For 8 films that contain silicon, we calculated the density of states near the Fermi level and work function with PBEsol in VASP, and the results are listed in the table.

```
crystal          crystal structure                     film  DOS within 0.2 eV of the Fermi level (states/eV per atom)  work function (eV)
Hf2SiC(100)                   Imm2                    7.7 Å                                                      0.747                3.92
YNiCuSi2(100)                    –   8 Å, Ni at the surface                                                      0.678                4.26
TiTaSi4(110)                     –   8 Å, Si at the surface                                                      0.545                4.29
Ti2Al3Si(010)                    –  12 Å, Si at the surface                                                      0.543                3.97
TiNi4Si2Ge(100)                  –   9 Å, Ti at the surface                                                      0.512                3.78
NiPdSi2(010)                Pmc2_1                   11.7 Å                                                      0.474                4.36
ZrHfSi2(100)                P2_1/c                   12.2 Å                                                      0.471                4.37
PtSi(100)                     Pnma                   13.9 Å                                                      0.295                5.09
```

As a rule, the crystals with a larger work function have a lower density of states near the Fermi level, though the rule is not strict. A counterexample is YNiCuSi2(100), which has a larger work function than TiNi4Si2Ge(100) (4.26 eV against 3.78 eV) and still a density of states near the Fermi level that is higher (0.678 states/eV per atom against 0.512 states/eV per atom).

If we sort the table by work function, PtSi(100) comes out on top with 5.09 eV and TiNi4Si2Ge(100) at the bottom with 3.78 eV. The 3 crystals that contain titanium have a mean work function of 4.01 eV. For the others the mean is 4.40 eV.